Using VASP 6.6.1 at the rev-vdW-DF2 level, we calculated the volume per atom, band gap and refractive index at 193 nm of 12 crystals of three elements. The results are tabulated below.

| crystal | volume per atom (Å³) | band gap (eV) | refractive index at 193 nm |
|---|---|---|---|
| Ga2PN (Amm2) | 17.02 | 0.00 | 1.59 |
| Ti3NbAl12 (Im-3m) | 15.67 | 0.00 | 0.81 |
| ZnGeSe (P3m1) | 20.03 | 0.00 | 1.14 |
| CdGeSe (P3m1) | 23.43 | 0.00 | 0.83 |
| In2Ge2O5 (P-3m1) | 13.64 | 0.31 | 1.51 |
| Bi2TeSe2 (R-3m) | 30.79 | 0.52 | 1.12 |
| Hg4Se3S (Cm) | 26.71 | 0.71 | 0.98 |
| SiSbS3 (R-3) | 23.26 | 0.84 | 1.96 |
| Zr2PtS6 (P-31m) | 21.64 | 1.13 | 1.84 |
| SnPb5O8 (P-1) | 18.19 | 2.34 | 1.60 |
| GeSn3O6 (R3) | 16.45 | 2.58 | 2.01 |
| GeSnO3 (R-3) | 15.68 | 2.68 | 2.12 |

On the whole, the band gap tends to rise with the refractive index at 193 nm. For Ga2PN and Hg4Se3S the pattern is reversed: Ga2PN has the higher refractive index at 193 nm (1.59 vs 0.98) but the smaller band gap (0.00 eV vs 0.71 eV).